### Band gap, effective electron mass and density of crystals that contain tin, calculated values

The following table holds 12 crystals that contain tin together with their band gap, effective electron mass and density, all calculated by me with PBE in VASP 6.6.1.

<table>
<tr><th>crystal</th><th>band gap (eV)</th><th>electron mass (mₑ)</th><th>density (g/cm³)</th></tr>
<tr><td>HfSnO4 (R-3m)</td><td>2.073</td><td>0.35</td><td>9.0</td></tr>
<tr><td>HfSn5C6 (P31m)</td><td>1.628</td><td>0.21</td><td>7.1</td></tr>
<tr><td>HfSi2SnO8 (P-1)</td><td>2.566</td><td>0.37</td><td>6.5</td></tr>
<tr><td>GeSn3O8 (Pmmm)</td><td>0.448</td><td>0.16</td><td>6.5</td></tr>
<tr><td>KNaLa2Sn4O12 (Pmm2)</td><td>1.231</td><td>0.20</td><td>6.1</td></tr>
<tr><td>HfSnS4 (I2_12_12_1)</td><td>0.518</td><td>0.26</td><td>4.7</td></tr>
<tr><td>NaLaSn2O6 (C2/m)</td><td>2.346</td><td>0.45</td><td>4.5</td></tr>
<tr><td>Cs2ZnSnBr6 (I4/m)</td><td>1.146</td><td>0.25</td><td>4.3</td></tr>
<tr><td>Cs4TiSnI12 (R-3m)</td><td>0.526</td><td>0.43</td><td>4.3</td></tr>
<tr><td>Cs2SnI4Br2 (Imm2)</td><td>0.514</td><td>0.31</td><td>4.2</td></tr>
<tr><td>SnO2 (P6_222)</td><td>1.805</td><td>0.36</td><td>3.6</td></tr>
<tr><td>SiGeSn2O8 (P1)</td><td>2.590</td><td>0.60</td><td>3.2</td></tr>
</table>

- The effective electron mass ranges from 0.16 mₑ for GeSn3O8 up to 0.60 mₑ for SiGeSn2O8.
- Crystals with a larger effective electron mass mostly have a larger band gap as well.
- One counterexample is Cs2SnI4Br2 compared with KNaLa2Sn4O12. Its effective electron mass is larger (0.31 mₑ versus 0.20 mₑ), while its band gap is smaller (0.514 eV versus 1.231 eV).
- A further exception is Cs4TiSnI12 against HfSnO4: Cs4TiSnI12 has the larger effective electron mass (0.43 mₑ versus 0.35 mₑ), but its band gap is smaller, at 0.526 eV compared with 2.073 eV.